### A comparison of work function, maximum atomic spin moment and density of states near the Fermi level across films with (001) faces

For 14 films with (001) faces, we collect here the work function, maximum atomic spin moment and density of states near the Fermi level as obtained from PBE calculations carried out in VASP.

| crystal | crystal structure | film | work function (eV) | max. spin moment of an atom (μB) | DOS within 0.2 eV of the Fermi level (states/eV per atom) |
|---|---|---|---|---|---|
| FeWMo(001) | – | 13 Å, W at the surface | 5.2 | 2.12 | 0.880 |
| Mn3CoB4(001) | – | 8 Å, Co at the surface | 4.9 | 1.96 | 0.626 |
| FeCo2Ni2Mo(001) | – | 12 Å, Mo at the surface | 4.9 | 2.74 | 1.186 |
| Mn3FeB4(001) | – | 8 Å, Fe at the surface | 4.8 | 2.07 | 0.640 |
| MnB(001) | – | 8 Å, Mn at the surface | 4.8 | 2.42 | 0.657 |
| CoPd(001) | Fd-3m | 5.6 Å | 4.8 | 2.01 | 1.433 |
| Fe2CoNi(001) | Cmcm | 6.2 Å | 4.7 | 2.93 | 0.919 |
| VCr2Te4(001) | C2/m | 6.1 Å | 4.7 | 2.08 | 0.893 |
| Fe2Ni(001) | I4/mmm | 5.5 Å | 4.7 | 2.83 | 1.023 |
| Co(001) | – | 12 Å, Co at the surface | 4.6 | 1.85 | 1.184 |
| SrMnPbO4(001) | – | 12 Å, Pb at the surface | 4.1 | 2.67 | 0.122 |
| InNi2(001) | – | 7 Å, Ni at the surface | 4.1 | 0.23 | 1.035 |
| Fe3Co2(001) | – | 7 Å, Co at the surface | 4.0 | 2.54 | 0.999 |
| Sr2VO4(001) | I4/mmm | 6.4 Å | 1.8 | 0.71 | 0.409 |

There is no evident connection here between the work function and the maximum atomic spin moment. Among these crystals, Fe2CoNi(001) has the largest maximum atomic spin moment, at 2.93 μB, while InNi2(001) has the smallest, at 0.23 μB.